Minimum direct gap, ionisation energy and electron affinity in films that contain arsenic

The following table gives minimum direct gap, ionisation energy and electron affinity for 11 films that contain arsenic. Each value is a calculated one. The method is HSE06@PBE, and the program is GPAW 26.7.0. A separate relaxation with r2SCAN gave the crystal structures used here.

| crystal | crystal structure | film | minimum direct gap (eV) | ionisation energy (eV) | electron affinity (eV) |
|---|---|---|---|---|---|
| AlIn2As3(100) | I-4m2 | 10.5 Å | 1.5 | 5.29 | 3.89 |
| AlGaSbAs(11-20) | P3m1 | 8.4 Å | 2.0 | 5.30 | 3.71 |
| AlGaBAs3(11-20) | P3m1 | 7.7 Å | 1.7 | 5.43 | 3.99 |
| BeSiAs2(110) | I-42d | 15.1 Å | 1.7 | 5.51 | 4.47 |
| Al4SbAs3(010) | Cm | 10.3 Å | 1.6 | 5.53 | 4.21 |
| GaAlAs2(100) | Pmn2_1 | 8.0 Å | 1.8 | 5.56 | 3.81 |
| Al2GaAs3(100) | Imm2 | 12.1 Å | 2.0 | 5.59 | 3.89 |
| Al3As2P(100) | I-4m2 | 8.0 Å | 2.4 | 5.88 | 3.94 |
| AlAs(001) | Pa-3 | 7.0 Å | 2.7 | 5.99 | 3.62 |
| PbSbAsO6(11-20) | P312 | 7.8 Å | 4.2 | 8.33 | 4.15 |
| RbAsF6(11-20) | R-3 | 3.8 Å | 8.3 | 11.02 | 2.70 |

The minimum direct gap is largest for RbAsF6(11-20), at 8.3 eV. It is smallest for AlIn2As3(100), at 1.5 eV. The minimum direct gap and the ionisation energy tend to rise together. A larger minimum direct gap usually goes with a higher ionisation energy. AlGaSbAs(11-20) and Al4SbAs3(010) go against this trend. AlGaSbAs(11-20) has the larger minimum direct gap of the two, 2.0 eV against 1.6 eV. Yet its ionisation energy is lower: 5.30 eV against 5.53 eV. We can split the table in two. The 8 crystals that contain aluminium average 2.0 eV in minimum direct gap. The others average 4.7 eV.